Results for films that contain copper: electron affinity, band gap and ionisation energy

Below are the electron affinity, band gap and ionisation energy of 8 films that contain copper. None of these values is measured: each was calculated with HSE06, using VASP 6.6.1. Structural relaxation was done beforehand, with r2SCAN.

| crystal | crystal structure | film | electron affinity (eV) | band gap (eV) | ionisation energy (eV) |
|---|---|---|---|---|---|
| CuBr(110) | zinc blende | 6.1 Å | 3.9 | 2.457 | 6.3 |
| CuInS2(110) | I-42d | 5.8 Å | 4.0 | 1.954 | 5.9 |
| CuAgS(010) | Cmcm | 6.7 Å | 4.1 | 1.502 | 5.6 |
| CuSi2N3(110) | Cmc2_1 | 14.2 Å | 2.0 | 3.510 | 5.5 |
| Al2CuAsSe2(100) | I-4m2 | 3.9 Å | 3.6 | 1.824 | 5.4 |
| Cu2S(001) | P4_32_12 | 13.0 Å | 3.2 | 2.076 | 5.3 |
| LaCuO2(11-20) | R-3m | 5.7 Å | 1.3 | 3.013 | 4.3 |
| NaCuSe(100) | P4/nmm | 10.1 Å | 3.1 | 1.112 | 4.2 |

Crystals with a higher ionisation energy tend to have a larger electron affinity as well, although the trend is not perfect. The trend does not hold everywhere. Compare CuBr(110) and CuAgS(010), with an ionisation energy of 6.3 eV and 5.6 eV respectively. Although CuBr(110) has the higher ionisation energy, its electron affinity of 3.9 eV is smaller than the 4.1 eV found for CuAgS(010). CuBr(110) has the highest ionisation energy in the table, at 6.3 eV, whereas the lowest ionisation energy belongs to NaCuSe(100), at 4.2 eV.